Table of density of states near the Fermi level, mean nearest-neighbour distance and density for crystals that contain germanium

For 12 crystals that contain germanium, the table gives the density of states near the Fermi level, mean nearest-neighbour distance and density as calculated with rVV10. The calculations were run in VASP. The mean atomic mass is taken from the formula of each crystal and does not come from the calculations.

| crystal | structure | DOS within 0.2 eV of the Fermi level (states/eV per atom) | mean nearest-neighbour distance (Å) | mean atomic mass (u) | density (g/cm³) |
|---|---|---|---|---|---|
| Si5GeC4 | P3m1 | 0.18 | 1.96 | 26.11 | 3.267 |
| Si4GeC3 | P3m1 | 0.21 | 1.97 | 27.63 | 3.337 |
| MgGe2SnO5 | P3m1 | 0.09 | 2.06 | 40.92 | 4.532 |
| TaSi4Ge2C3 | P3m1 | 0.30 | 2.10 | 47.46 | 5.351 |
| CdGe2SnO5 | P3m1 | 0.10 | 2.14 | 50.71 | 5.596 |
| Ti2TaSi4Ge2 | C222 | 0.32 | 2.59 | 59.36 | 6.459 |
| Nb3GeSnC3 | P3m1 | 0.49 | 2.20 | 63.26 | 5.919 |
| ZrGeSnC | R3m | 0.39 | 2.36 | 73.64 | 5.537 |
| HfSiGe2 | P-4m2 | 0.45 | 2.52 | 87.96 | 5.653 |
| TaSiGe2 | P-4m2 | 0.79 | 2.49 | 88.57 | 6.004 |
| ScGaGe2Te5 | P3m1 | 0.42 | 2.87 | 99.77 | 5.591 |
| GeSnPb3C3 | P3m1 | 0.23 | 2.36 | 106.12 | 7.914 |

The highest density of states near the Fermi level in the table belongs to TaSiGe2 (0.79 states/eV per atom), and the lowest to MgGe2SnO5 (0.09 states/eV per atom). As a general tendency, the mean nearest-neighbour distance and the density of states near the Fermi level rise together: crystals whose mean nearest-neighbour distance is larger usually have a higher density of states near the Fermi level. One exception is Ti2TaSi4Ge2 compared with Nb3GeSnC3: its mean nearest-neighbour distance is larger, 2.59 Å against 2.20 Å, but its density of states near the Fermi level of 0.32 states/eV per atom is lower than the 0.49 states/eV per atom of Nb3GeSnC3. ScGaGe2Te5 and TaSiGe2 also depart from the tendency: the mean nearest-neighbour distance is larger for ScGaGe2Te5 (2.87 Å) than for TaSiGe2 (2.49 Å), whereas the density of states near the Fermi level is lower for ScGaGe2Te5 (0.42 states/eV per atom) than for TaSiGe2 (0.79 states/eV per atom). Taken together, the 3 crystals in the table that contain tantalum have a mean density of states near the Fermi level of 0.47 states/eV per atom. For the other crystals, the mean is 0.28 states/eV per atom.